Crystals of space group P4/mmm that contain oxygen: density and mean nearest-neighbour distance

The density and mean nearest-neighbour distance given here for 14 crystals of space group P4/mmm that contain oxygen came from SevenNet-l3i5 calculations run in SevenNet. Unlike the other columns, the mean atomic mass came directly from the formula of each crystal.

```
crystal     density (g/cm³)  mean nearest-neighbour distance (Å)  mean atomic mass (u)
K2TaNbO6              5.626                               2.1856                 44.80
NbFePb2O6             8.217                               2.1482                 65.91
Ti2GePbO6             6.458                               2.1074                 47.16
RbRu2BiO6             7.744                               2.1425                 59.26
Ba2CeNbO6             6.165                               2.2706                 60.37
Ba2SnPbO6             7.397                               2.2816                 69.66
TiZn2SiO6             5.021                               1.9439                 30.27
Ba2ScNbO6             5.794                               2.2007                 50.85
Li2TaNbO6             5.078                               2.1463                 38.37
Ba2ZrSnO6             6.418                               2.2763                 58.06
ZrPbSeO2              6.981                               2.4047                 81.88
Na2TaNbO6             5.411                               2.1608                 41.58
Sr3HfSn2O9            6.504                               2.2269                 54.85
TiCd2SiO6             6.237                               1.9775                 39.68
```

A larger mean nearest-neighbour distance tended to go with a higher mean atomic mass in this table. Not every pair followed it. K2TaNbO6 had a larger mean nearest-neighbour distance than RbRu2BiO6 (2.1856 Å against 2.1425 Å), but a mean atomic mass of 44.80 u, which was lower than the 59.26 u of RbRu2BiO6. The series Li2TaNbO6 2.1463 Å, Na2TaNbO6 2.1608 Å, K2TaNbO6 2.1856 Å differed in only one element, taken from successive rows of one group, and its mean nearest-neighbour distance increased step by step. The mean nearest-neighbour distance was about the same for NbFePb2O6 (2.1482 Å) and Na2TaNbO6 (2.1608 Å), while the mean atomic mass was not: 65.91 u for NbFePb2O6, 41.58 u for Na2TaNbO6. The largest mean nearest-neighbour distance in the table belonged to ZrPbSeO2 (2.4047 Å), the smallest to TiZn2SiO6 (1.9439 Å).